Calculated effective electron mass, volume per atom and minimum direct gap for crystals that contain sodium

For 8 crystals that contain sodium I have put together the effective electron mass, volume per atom and minimum direct gap below. None of these numbers are measured. They come from PBE+D3 calculations run in VASP.

| crystal | structure | electron mass (mₑ) | volume per atom (Å³) | minimum direct gap (eV) |
|---|---|---|---|---|
| Na2TlAgO2 | I4mm | 0.944 | 17.861 | 1.38 |
| Na3ClO | Pm-3m | 0.356 | 18.113 | 2.12 |
| Na2O | antifluorite | 0.326 | 14.013 | 2.04 |
| Na3BrO | Pm-3m | 0.301 | 19.049 | 1.94 |
| Na2S | antifluorite | 0.291 | 22.407 | 2.62 |
| Na3IO | Pm-3m | 0.268 | 20.540 | 2.11 |
| Na2Se | antifluorite | 0.235 | 25.491 | 2.15 |
| Na3P | P6_3/mmc | 0.091 | 22.471 | 0.55 |

The volume per atom is largest for Na2Se (25.491 Å³) and smallest for Na2O (14.013 Å³). The effective electron mass and the volume per atom mostly move in opposite directions here, with a larger effective electron mass usually meaning a smaller volume per atom.

The tendency does not hold for Na2TlAgO2 and Na2O. Although Na2TlAgO2 has a larger effective electron mass (0.944 mₑ against 0.326 mₑ), its volume per atom (17.861 Å³) is larger than that of Na2O (14.013 Å³). Look at Na3ClO 18.113 Å³, Na3BrO 19.049 Å³, Na3IO 20.540 Å³, where just one element goes down the periodic table within its group. The volume per atom increases throughout. The 5 crystals that contain oxygen have a mean volume per atom of 17.915 Å³, the others one of 23.456 Å³.